Here are density of states near the Fermi level and work function of 14 films with (11-20) faces. Every number comes from a rev-vdW-DF2 calculation in CP2K. The structures had been relaxed with PBE beforehand.

\begin{tabular}{lrrrr}
\hline
crystal & crystal structure & film & DOS within 0.2 eV of the Fermi level (states/eV per atom) & work function (eV) \\
\hline
Si3SnC2(11-20) & P3m1 & 3.5 Å & 0.40 & 4.47 \\
Cd3TeS2(11-20) & P-3m1 & 6.0 Å & 0.47 & 5.01 \\
TaW2N3(11-20) & P-6m2 & 5.8 Å & 0.47 & 4.77 \\
TaMoN2(11-20) & P6\_3/mmc & 5.8 Å & 0.42 & 4.14 \\
Nb2MoCN2(11-20) & P-6m2 & 5.9 Å & 0.65 & 4.34 \\
AlInBi2(11-20) & R-3m & 8.5 Å & 0.56 & 4.36 \\
TiTaSi2(11-20) & R-3m & 5.4 Å & 0.96 & 4.69 \\
MoP(11-20) & WC type & 6.5 Å & 0.79 & 4.88 \\
ZrMoN2(11-20) & P-6m2 & 9.0 Å & 0.67 & 3.95 \\
LaY(11-20) & R3m & 3.7 Å & 2.59 & 2.86 \\
TaWMo(11-20) & P3m1 & 9.1 Å & 0.73 & 4.92 \\
VAlC2(11-20) & P3m1 & 5.1 Å & 0.38 & 4.34 \\
Rh(11-20) & hcp & 9.5 Å & 1.87 & 4.61 \\
CoPtO2(11-20) & R-3m & 8.6 Å & 0.55 & 4.94 \\
\hline
\end{tabular}

There is no discernible trend of work function with density of states near the Fermi level among these entries. The highest density of states near the Fermi level in the table belongs to LaY(11-20) (2.59 states/eV per atom), the lowest to VAlC2(11-20) (0.38 states/eV per atom).